The table below lists the mean nearest-neighbour distance, electron affinity, minimum direct gap and surface energy of 14 films with (100) faces. All values were calculated with r2SCAN in VASP 6.6.1.

```
crystal        crystal structure   film  mean nearest-neighbour distance (Å)  electron affinity (eV)  minimum direct gap (eV)  surface energy (J/m²)
TiGeO4(100)              P-42_1m  4.6 Å                                 1.81                     5.0                      3.6                  0.977
SnO2(100)                 rutile  7.3 Å                                 2.02                     6.2                      2.3                  1.475
PbO2(100)                 rutile  7.5 Å                                 2.14                     7.1                      1.0                  0.947
YScN2(100)                P4/nmm  6.7 Å                                 2.16                     1.9                      1.4                  2.285
Zn5SeS4(100)                Imm2  3.8 Å                                 2.26                     3.0                      3.3                  0.413
SrAgSF(100)               P4/nmm  6.1 Å                                 2.45                     2.7                      1.0                  0.877
Ga5As2P3(100)                 C2  4.4 Å                                 2.53                     4.6                      0.5                  1.391
In5As4P(100)               I-4m2  4.3 Å                                 2.56                     3.5                      1.8                  0.492
In3As2P(100)                Imm2  8.5 Å                                 2.57                     3.9                      1.3                  0.603
AlGa4Sb5(100)               Imm2  4.3 Å                                 2.61                     3.8                      1.5                  0.482
SrBrF(100)                P4/nmm  6.3 Å                                 2.69                     1.2                      4.4                  0.581
Pb2SeS(100)               Pmn2_1  6.4 Å                                 2.70                     3.8                      1.3                  0.476
MgHg2Te3(100)              I-4m2  6.9 Å                                 2.78                     4.0                      1.3                  0.243
Sn3TeSe2(100)               Immm  4.4 Å                                 2.79                     3.6                      1.1                  0.137
```

Of all the crystals in the table, YScN2(100) has the highest surface energy, at 2.285 J/m², and Sn3TeSe2(100) has the lowest surface energy, at 0.137 J/m². There is a tendency in the table: where the surface energy is higher, the mean nearest-neighbour distance is usually smaller. It is a tendency, not a strict law, so some crystals may not follow it. We can see an exception when we compare In3As2P(100) with Zn5SeS4(100). In3As2P(100) has the higher surface energy (0.603 J/m² against 0.413 J/m²), and yet its mean nearest-neighbour distance of 2.57 Å is larger than the 2.26 Å of Zn5SeS4(100).